The table reports work function and surface energy for 10 films with (100) faces. These values were not measured but calculated, with LDA in Quantum ESPRESSO.

```
crystal         crystal structure    film  work function (eV)  surface energy (J/m²)
Au(100)                    I4/mmm  15.2 Å                 5.3                    1.6
Ni3Mo(100)                   Pmmn   6.2 Å                 5.3                    2.8
NiPtGe2(100)               Pmn2_1   3.6 Å                 5.1                    1.3
Ru5Si3(100)                  Pbam   7.8 Å                 4.7                    2.9
ZrSiS(100)                 P4/nmm   8.8 Å                 4.7                    2.0
HfTaSi4(100)                 Pmma   7.2 Å                 4.6                    1.7
MnGaSn(100)                P4/nmm   4.0 Å                 4.5                    1.3
TaWMo(100)                   Fmm2   4.7 Å                 4.3                    3.9
SrAg2Sn2(100)              I4/mmm   4.6 Å                 4.1                    0.9
Y2Sc2InN5(100)               C2/m  14.1 Å                 3.3                    3.1
```

When the crystals are compared by work function, no consistent pattern in the surface energy emerges. Values of the surface energy range from 0.9 J/m² for SrAg2Sn2(100) to 3.9 J/m² for TaWMo(100).